# Results: Fermi velocity and density of states near the Fermi level of crystals of space group R-3m

The table below lists the Fermi velocity and density of states near the Fermi level of 9 crystals of space group R-3m, as calculated with PBEsol in SIESTA 5.4.2. These calculations start from structures relaxed with a different method, r2SCAN. The column of mean atomic mass is given for reference and follows from the formula alone.

```
crystal  mean atomic mass (u)  mean Fermi velocity (×10⁵ m/s)  DOS within 0.2 eV of the Fermi level (states/eV per atom)
ZrVN2                    42.5                           4.339                                                      0.500
Sc2AsTe                  73.1                           4.542                                                      0.478
NbWSi2                   83.2                           4.753                                                      0.750
TiVN2                    31.7                           4.743                                                      0.547
BaHfAs2                 116.4                           5.685                                                      0.175
CoPtO2                   71.5                           5.126                                                      0.228
VGaO2                    38.2                           3.008                                                      0.661
Ti2CN                    30.4                           6.032                                                      0.330
TiAlN2                   25.7                           5.067                                                      0.325
```

In general, the Fermi velocity is lower where the density of states near the Fermi level is higher. Compare NbWSi2 and ZrVN2: the density of states near the Fermi level is higher for NbWSi2 (0.750 states/eV per atom against 0.500 states/eV per atom), whereas the Fermi velocity of NbWSi2 is higher (4.753 ×10⁵ m/s against 4.339 ×10⁵ m/s). This does not follow the tendency. A mean Fermi velocity of 4.030 ×10⁵ m/s is obtained for the 3 crystals that contain vanadium, compared with 5.201 ×10⁵ m/s for the others.